# Films with (001) faces: density of states near the Fermi level and maximum atomic spin moment

The table lists density of states near the Fermi level and maximum atomic spin moment for 8 films with (001) faces, all computed with PBE in VASP. All structures had been relaxed with PBEsol before these runs.

| crystal | crystal structure | film | DOS within 0.2 eV of the Fermi level (states/eV per atom) | max. spin moment of an atom (μB) |
|---|---|---|---|---|
| MnAu2(001) | I4/mmm | 4.3 Å | 0.4 | 4.0 |
| MnTe2(001) | Pa-3 | 12.6 Å | 0.8 | 3.2 |
| MnSi(001) | P2_13 | 4.5 Å | 0.6 | 2.8 |
| FeCo2Ru(001) | – | 8 Å, Ru at the surface | 1.0 | 2.7 |
| MnB(001) | Pnma | 8.1 Å | 0.6 | 2.3 |
| Co(001) | fcc | 5.2 Å | 1.5 | 1.9 |
| CoRh2Ru(001) | – | 8 Å, Ru at the surface | 1.5 | 1.4 |
| Ni(001) | fcc | 5.2 Å | 1.6 | 0.7 |

The maximum atomic spin moment ranges from 0.7 μB for Ni(001) to 4.0 μB for MnAu2(001). A higher density of states near the Fermi level usually goes with a smaller maximum atomic spin moment. MnTe2(001) and MnB(001) go against this: MnTe2(001) has the higher density of states near the Fermi level (0.8 states/eV per atom vs 0.6 states/eV per atom), yet its maximum atomic spin moment is larger (3.2 μB vs 2.3 μB). Averaged over the 4 crystals that contain manganese, the maximum atomic spin moment is 3.1 μB, against 1.7 μB for the rest.